### The formation energy, density, lattice parameter c and mean nearest-neighbour distance of crystals of space group Cmce

Calculated with SevenNet-l3i5 in SevenNet 0.13.0, the formation energy, density, lattice parameter c and mean nearest-neighbour distance of 7 crystals of space group Cmce are set out below.

| crystal | formation energy (eV/atom) | density (g/cm³) | c (Å) | mean nearest-neighbour distance (Å) |
|---|---|---|---|---|
| CoGe2 | -0.1800 | 7.691 | 5.6627 | 2.479 |
| Ag3AuSn4 | -0.0316 | 8.675 | 5.6850 | 2.863 |
| Sr2SnO4 | -2.3885 | 5.510 | 5.9155 | 2.181 |
| LaSO | -2.6633 | 5.266 | 5.9455 | 2.304 |
| LaSeO | -2.6303 | 6.145 | 6.0738 | 2.420 |
| LaTeO | -2.4632 | 6.595 | 6.2614 | 2.594 |
| Ba4SO3 | -2.2710 | 5.276 | 7.0667 | 2.739 |

There is a general tendency for a higher formation energy to be accompanied by a higher density. The tendency does not hold for Ba4SO3 and LaSeO. Here the crystal with the higher formation energy, Ba4SO3 (-2.2710 eV/atom against -2.6303 eV/atom), has the lower density (5.276 g/cm³ against 6.145 g/cm³). The mean formation energy is -2.5856 eV/atom for the 3 crystals that contain lanthanum and -1.2178 eV/atom for the remainder.